The table lists the density and mean nearest-neighbour distance of 7 crystals of space group R-3m, calculated with PBEsol in the unnamed plane-wave code. Unlike the other columns, the mean atomic mass was derived from the formula rather than calculated.

\begin{tabular}{lrrr}
\hline
crystal & density (g/cm³) & mean nearest-neighbour distance (Å) & mean atomic mass (u) \\
\hline
MgPd4O8 & 5.96 & 2.033 & 44 \\
Y2HfB6 & 7.02 & 2.085 & 47 \\
Zn2Cd3O5 & 7.87 & 2.229 & 55 \\
InAgO2 & 7.23 & 2.091 & 64 \\
LiDy4Cd2Re & 9.44 & 2.983 & 133 \\
Ir3Ru4 & 17.05 & 2.666 & 140 \\
LaIr3 & 16.38 & 2.735 & 179 \\
\hline
\end{tabular}

Crystals with a higher density mostly showed a higher mean atomic mass as well. The comparison of Zn2Cd3O5 with InAgO2 ran counter to this: a density of 7.87 g/cm³ against 7.23 g/cm³ came with a mean atomic mass of 55 u against 64 u, so the mean atomic mass of Zn2Cd3O5 was lower. Density is the mean atomic mass divided by the volume per atom. For InAgO2, the volume per atom of 14.63 Å³, against 11.56 Å³ for Zn2Cd3O5, was large enough to make it the less dense crystal even though its atoms were heavier. The calculations placed Ir3Ru4 at the top of the range in density, with 17.05 g/cm³, and MgPd4O8 at the bottom, with 5.96 g/cm³.